Below are the change in volume per atom, density of states near the Fermi level and substitution energy of 9 point defects in crystals that contain cadmium. All values come from r2SCAN calculations run in VASP.

```
crystal	crystal structure	defect	change in volume (%)	DOS within 0.4 eV of the Fermi level (states/eV per atom)	substitution energy (eV)
Li2CdAu	Heusler	Ag-doped, cell of 32 atoms	-0.789	0.3	0.179
CdO	rock salt	Al-doped, cell of 32 atoms	-1.651	0.0	-3.547
Na2CdPb	F-43m	Bi-doped, cell of 32 atoms	2.813	0.2	0.388
CdPt3	Cu3Au type	Pb-doped, cell of 32 atoms	0.887	0.8	0.480
CaCdAu2	Heusler	Ag-doped, cell of 32 atoms	0.099	0.4	0.646
Li2CdPd	Heusler	Ga-doped, cell of 32 atoms	1.214	0.3	0.434
CdSnB4	Pmmm	Li-doped, cell of 24 atoms	-2.723	0.2	-1.883
CdSnSe2	P4/mmm	In-doped, cell of 32 atoms	0.720	0.2	0.091
CdSiTeC	R3m	Al-doped, cell of 28 atoms	-2.386	0.2	-1.903
```

As a rule, the density of states near the Fermi level rises as the substitution energy rises, although individual crystals deviate. One exception is Bi-doped Na2CdPb compared with Ag-doped Li2CdAu. Its substitution energy of 0.388 eV exceeds the 0.179 eV of Ag-doped Li2CdAu, while its density of states near the Fermi level of 0.2 states/eV per atom is lower than the 0.3 states/eV per atom of Ag-doped Li2CdAu. Of the crystals in the table, Ag-doped CaCdAu2 has the highest substitution energy, at 0.646 eV, and Al-doped CdO has the lowest substitution energy, at −3.547 eV.

The energies refer to neutral defects and to exchange of atoms with the pure elements.